The following table holds results for 7 crystals of space group Pm, namely their densities of states near the Fermi level. These were computed with PBE in GPAW. The calculations start from structures that were relaxed earlier with PBEsol. The mean atomic mass in the table is not a result of the calculations. It follows directly from the chemical formula.

```
crystal	mean atomic mass (u)	DOS within 0.2 eV of the Fermi level (states/eV per atom)
CoNi3B4	35	0.53
ZrTiCo2Si4	46	0.51
CoPd3B4	53	0.42
Al5CuPt2	74	0.28
AlSb3As3P	81	0.20
CoPt3B4	86	0.24
NiPt3Si4	95	0.26
```

The density of states near the Fermi level ranges from 0.20 states/eV per atom for AlSb3As3P to 0.53 states/eV per atom for CoNi3B4. In this table, a higher mean atomic mass mostly goes along with a lower density of states near the Fermi level.

This does not hold for NiPt3Si4 and AlSb3As3P. Although NiPt3Si4 has the higher mean atomic mass of the two (95 u against 81 u), its density of states near the Fermi level is higher, at 0.26 states/eV per atom against 0.20 states/eV per atom. A steady fall in the density of states near the Fermi level is seen in the series CoNi3B4 0.53 states/eV per atom, CoPd3B4 0.42 states/eV per atom, CoPt3B4 0.24 states/eV per atom, where one element is replaced by the next one down its group. If only the 4 crystals that contain cobalt are considered, the mean density of states near the Fermi level is 0.42 states/eV per atom. The remaining crystals give a mean of 0.25 states/eV per atom.